# Calculated band gaps of crystals that contain copper

Calculations with HSE06 in PySCF 2.15.1 provided the band gaps of the 9 crystals that contain copper listed here. All calculations start from structures relaxed with r2SCAN. Mean atomic masses are obtained from the chemical formula, not from the calculations.

| crystal | band gap (eV) | mean atomic mass (u) |
|---|---|---|
| VCu3S4 (P-43m) | 2.13 | 46.23 |
| CuCl (zinc blende) | 1.74 | 49.50 |
| Cu2S (Pn-3m) | 2.10 | 53.05 |
| VCu3Se2S2 (Cmm2) | 1.88 | 57.96 |
| VCu3Se3S (R3m) | 1.85 | 63.82 |
| ScCuTeS (Pmm2) | 0.15 | 67.04 |
| CuAgS (Cmcm) | 0.73 | 67.83 |
| VCu3Se4 (P-43m) | 1.76 | 69.68 |
| CdCu2GeTe4 (I-42m) | 0.34 | 102.82 |

In this set, ScCuTeS has the smallest band gap, 0.15 eV, and VCu3S4 the largest, 2.13 eV. In general, the band gap is smaller where the mean atomic mass is higher. The tendency fails for VCu3Se2S2 and CuCl. Although VCu3Se2S2 has the higher mean atomic mass, 57.96 u against 49.50 u, its band gap of 1.88 eV is larger than the 1.74 eV of CuCl. Crystals that contain vanadium, 4 in this table, reach a mean band gap of 1.91 eV. The remaining crystals have a mean of 1.01 eV.